Results for crystals that contain hafnium: minimum direct gap and volume per atom

We ran PBE calculations in VASP for 9 crystals that contain hafnium, and the table gives their minimum direct gap and volume per atom.

| crystal | structure | minimum direct gap (eV) | volume per atom (Å³) |
|---|---|---|---|
| Li4Hf2SiGeO10 | P-4m2 | 4.579 | 11.37 |
| Sc2HfSiO7 | Cm | 4.567 | 13.36 |
| Sc2HfGeO7 | Cm | 4.433 | 13.86 |
| HfTi2O6 | C2 | 3.788 | 21.63 |
| Sc2HfPbO6 | Pmn2_1 | 3.146 | 12.75 |
| Sr2HfPbO6 | C2/m | 1.974 | 14.57 |
| Li6Hf2Se7 | C2/c | 1.561 | 21.61 |
| LaHfNO2 | Pmma | 1.381 | 14.26 |
| Hf2As2S | P-3m1 | 0.784 | 24.21 |

The volume per atom ranges from 11.37 Å³ for Li4Hf2SiGeO10 up to 24.21 Å³ for Hf2As2S. In most pairs, the crystal with the larger minimum direct gap has the smaller volume per atom. An exception appears with HfTi2O6 (minimum direct gap 3.788 eV, volume per atom 21.63 Å³) and LaHfNO2 (minimum direct gap 1.381 eV, volume per atom 14.26 Å³): the crystal with the larger minimum direct gap, HfTi2O6, has the larger volume per atom. We find a further exception in Sc2HfGeO7 and Sc2HfPbO6. Here Sc2HfGeO7 has the larger minimum direct gap, 4.433 eV versus 3.146 eV, while its volume per atom of 13.86 Å³ is larger than the value of 12.75 Å³ for Sc2HfPbO6. The 3 crystals that contain scandium have a mean volume per atom of 13.32 Å³. The others average 17.94 Å³.